**The maximum gap near the Fermi level and outward shift of the neighbours of point defects in crystals that contain gallium**

This table covers 11 point defects in crystals that contain gallium. Its columns show the maximum gap near the Fermi level and outward shift of the neighbours. Each value is the result of a calculation with PBEsol, done in GPAW 26.7.0.

| crystal | crystal structure | defect | max. gap near the Fermi level (eV) | mean outward shift of neighbours (Å) |
|---|---|---|---|---|
| AlGaAg2S4 | I-4 | Al-on-Ga antisite, cell of 32 atoms | 1.4 | -0.035 |
| GaSe | – | Ga vacancy (site 1 of 3), sheet, cell of 35 atoms | 1.3 | -0.442 |
| AlGa5As6 | Pm | Ga vacancy (site 1 of 5), cell of 23 atoms | 0.5 | -0.218 |
| Ga3AlAs4 | I-42m | As-on-Al antisite, cell of 40 atoms | 0.3 | 0.130 |
| CsGaTe2 | C2/c | Cs vacancy (10-fold site), cell of 31 atoms | 1.4 | -0.001 |
| AlGaSbAs | R3m | Al-on-Ga antisite, cell of 28 atoms | 0.4 | -0.004 |
| AlGa5Se3S3 | – | Se-on-Ga antisite (next to 1 Al, 2 S and 1 Se), sheet, cell of 36 atoms | 1.5 | 0.193 |
| Ga6Te2Se3S | – | Se vacancy (site 2 of 2), sheet, cell of 35 atoms | 0.8 | -0.262 |
| LiGaS2 | Pmn2_1 | S vacancy (next to 3 Ga and 1 Li), cell of 31 atoms | 1.6 | -0.010 |
| Ga3Sb2As | Imm2 | As-on-Ga antisite (next to 2 As and 2 Sb), cell of 30 atoms | 0.3 | 0.106 |
| Ga4TeSeS2 | – | Ga-on-Te antisite, sheet, cell of 32 atoms | 0.7 | -0.317 |

- At the top for outward shift of the neighbours stands the Se-on-Ga antisite in AlGa5Se3S3, with 0.193 Å. At the bottom stands the Ga vacancy in GaSe, with -0.442 Å.
- The outward shift of the neighbours and the maximum gap near the Fermi level show no clear link in this table.
- Group the crystals by whether they contain selenium. The 4 that do have a mean outward shift of the neighbours of -0.207 Å. The others have -0.005 Å.